# Crystals of space group P-4m2 that contain sulfur and their computed lattice parameter a and effective electron mass

The table below lists lattice parameter a and effective electron mass for 6 crystals of space group P-4m2 that contain sulfur, all calculated with PBEsol in SIESTA 5.4.2.

```
crystal     a (Å)  electron mass (mₑ)
Pb2SeS     4.7732               0.478
ZnPbS2     4.0811               0.343
Mg4TeSeS2  4.2388               0.234
CdZnS2     3.9557               0.145
Zn4TeSeS2  4.0064               0.123
ZnCdSeS    4.0562               0.106
```

If you compare crystals two at a time, the one with the larger lattice parameter a mostly also has the larger effective electron mass. The tendency does not hold for ZnCdSeS compared with CdZnS2. Although the lattice parameter a of ZnCdSeS is larger, at 4.0562 Å against 3.9557 Å, its effective electron mass of 0.106 mₑ is smaller than the 0.145 mₑ of CdZnS2. At one end of the lattice parameter a range we find Pb2SeS with 4.7732 Å, and at the other end CdZnS2 with 3.9557 Å.